### Volume per atom, minimum direct gap and density of crystals of three elements

This table holds calculated volume per atom, minimum direct gap and density for 7 crystals of three elements. The method is PBE, and the program is Quantum ESPRESSO. The mean atomic mass is read off the formula. It is not an output of the calculations.

| crystal | structure | volume per atom (Å³) | mean atomic mass (u) | minimum direct gap (eV) | density (g/cm³) |
|---|---|---|---|---|---|
| Cd3Te2S | I-4m2 | 32.7 | 104.08 | 0.5 | 5.3 |
| Zn3Te2S | Cm | 26.2 | 80.57 | 0.6 | 5.1 |
| LaAsO3 | P2_1/m | 14.6 | 52.37 | 2.7 | 6.0 |
| LaY5O9 | Cm | 14.4 | 48.50 | 4.0 | 5.6 |
| CaGa2P2 | P6_3/mmc | 21.4 | 48.29 | 0.7 | 3.7 |
| CsAlO2 | Fd-3m | 17.3 | 47.97 | 4.3 | 4.6 |
| La2Ti2O7 | Fd-3m | 13.1 | 44.14 | 2.9 | 5.6 |

Crystals with a larger minimum direct gap mostly have a smaller volume per atom. La2Ti2O7 and CsAlO2 are one counterexample. The minimum direct gap of CsAlO2 (4.3 eV) is larger than that of La2Ti2O7 (2.9 eV), but the volume per atom of CsAlO2 (17.3 Å³) is larger than that of La2Ti2O7 (13.1 Å³). Averaged over the 4 crystals that contain oxygen, the minimum direct gap is 3.5 eV. Over the remaining ones it is 0.6 eV. The minimum direct gap ranges from 0.5 eV for Cd3Te2S up to 4.3 eV for CsAlO2.